Point defects in crystals that contain magnesium: outward shift of the neighbours, gap between filled and empty levels and maximum shift of a host atom

The outward shift of the neighbours, gap between filled and empty levels and maximum shift of a host atom of 7 point defects in crystals that contain magnesium fill the table below. None of these numbers is measured. VASP 6.6.1 computes them all with r2SCAN.

| crystal | crystal structure | defect | mean outward shift of neighbours (Å) | gap between filled and empty levels (eV) | max. shift of a host atom (Å) |
|---|---|---|---|---|---|
| KMgScN2 | P-4m2 | Mg vacancy, cell of 39 atoms | 0.17 | 0.00 | 0.3 |
| Mg2Si | antifluorite | Mg vacancy, cell of 47 atoms | 0.11 | 0.00 | 0.2 |
| Mg4AsBr3Cl2 | P-62m | Mg vacancy (next to 2 As and 3 Br), cell of 29 atoms | 0.09 | 1.48 | 0.2 |
| MgMnO2 | C2/m | Mn-on-Mg antisite, cell of 32 atoms | 0.06 | 2.07 | 0.1 |
| MgZn2Cd3O6 | P3m1 | Cd vacancy (site 3 of 3), cell of 35 atoms | 0.05 | 0.00 | 0.1 |
| Mg4ZnO5 | R-3m | O vacancy (site 3 of 3), cell of 39 atoms | 0.01 | 1.52 | 0.0 |
| NaMgBO3 | C2/c | O vacancy (5-fold site), cell of 35 atoms | −0.18 | 3.26 | 0.2 |

The table shows an opposing tendency: a larger gap between filled and empty levels usually goes with a smaller outward shift of the neighbours. The trend does not hold for the Mg vacancy in Mg4AsBr3Cl2 and the Cd vacancy in MgZn2Cd3O6. The gap between filled and empty levels of the Mg vacancy in Mg4AsBr3Cl2 (1.48 eV) exceeds that of the Cd vacancy in MgZn2Cd3O6 (0.00 eV), while the outward shift of the neighbours of the Mg vacancy in Mg4AsBr3Cl2 (0.09 Å) is larger than the 0.05 Å of the Cd vacancy in MgZn2Cd3O6.